# Point defects in crystals that contain oxygen: maximum atomic spin moment and maximum gap near the Fermi level

The table below holds the maximum atomic spin moment and maximum gap near the Fermi level for 8 point defects in crystals that contain oxygen. All values are computed with PBEsol in Quantum ESPRESSO.

```
crystal     crystal structure                                      defect  max. spin moment of an atom (μB)  max. gap near the Fermi level (eV)
Fe3PO7                    R3m                   F-doped, cell of 33 atoms                              3.65                               0.282
MgZn2O3                    Cm                  Cu-doped, cell of 36 atoms                              0.58                               0.729
Ga2O3                    C2/m                                     5.56% N                              0.59                               1.149
MgO                 rock salt   close pair of N dopants, cell of 32 atoms                              0.62                               3.280
Si2GeO6                    C2                   V-doped, cell of 36 atoms                              0.70                               3.329
SiO2                   Pna2_1                                    12.5% Sb                              0.20                               3.374
Li8TiO6                P6_3cm  Li vacancy (5-fold site), cell of 29 atoms                              0.29                               4.172
Rb2Zr3OF12               R-3m  Rb vacancy (site 3 of 3), cell of 35 atoms                              0.36                               5.636
```

I find the largest maximum atomic spin moment for F-doped Fe3PO7 (3.65 μB) and the smallest maximum atomic spin moment for SiO2 with 12.5% Sb (0.20 μB). As a rule, the maximum atomic spin moment is smaller where the maximum gap near the Fermi level is larger, though not in every case. V-doped Si2GeO6 has a larger maximum gap near the Fermi level than Cu-doped MgZn2O3 (3.329 eV against 0.729 eV), yet its maximum atomic spin moment is larger (0.70 μB against 0.58 μB).